Longitudinal speed of sound and mean nearest-neighbour distance for a set of crystals of space group Cm: calculated values

For 16 crystals of space group Cm, the longitudinal speed of sound and mean nearest-neighbour distance were calculated with Stillinger-Weber using LAMMPS. The results are collected in the following table. The column for mean atomic mass is computed from the formula of each crystal and is independent of the method used.

| crystal | longitudinal speed of sound (km/s) | mean nearest-neighbour distance (Å) | mean atomic mass (u) |
|---|---|---|---|
| Cd3HgTe3Se | 3.343 | 2.72 | 125 |
| Hg7Te5Se2 | 2.828 | 2.72 | 157 |
| ZnCdTe2 | 3.594 | 2.69 | 108 |
| Zn5HgTe6 | 3.566 | 2.65 | 108 |
| ZnCd2Hg3Te3Se3 | 3.330 | 2.64 | 126 |
| Hg4Te2SeS | 2.940 | 2.63 | 146 |
| Hg4TeSe2S | 3.060 | 2.61 | 140 |
| Hg4TeSeS2 | 3.182 | 2.58 | 134 |
| Zn5Te4Se | 4.117 | 2.57 | 92 |
| ZnCd3HgSe5 | 3.877 | 2.56 | 100 |
| Cd2Hg2SeS3 | 3.956 | 2.54 | 100 |
| CdHgS2 | 4.145 | 2.53 | 94 |
| ZnCd4HgS6 | 4.588 | 2.47 | 76 |
| Zn3CdTeSe2S | 4.605 | 2.46 | 78 |
| Zn5Te2Se2S | 4.931 | 2.46 | 77 |
| Zn3CdTeSeS2 | 4.906 | 2.44 | 72 |

Of the crystals in the table, Zn5Te2Se2S has the highest longitudinal speed of sound at 4.931 km/s, and Hg7Te5Se2 the lowest at 2.828 km/s. A higher longitudinal speed of sound mostly goes together with a lower mean atomic mass in this table. The tendency does not hold for CdHgS2 and Zn5Te4Se: with 4.145 km/s the longitudinal speed of sound of CdHgS2 is higher than the 4.117 km/s of Zn5Te4Se, while the mean atomic mass of CdHgS2, 94 u, is higher than that of Zn5Te4Se, 92 u. Dividing the table into the 11 crystals that contain mercury and the remainder gives mean longitudinal speeds of sound of 3.529 km/s and 4.431 km/s, respectively.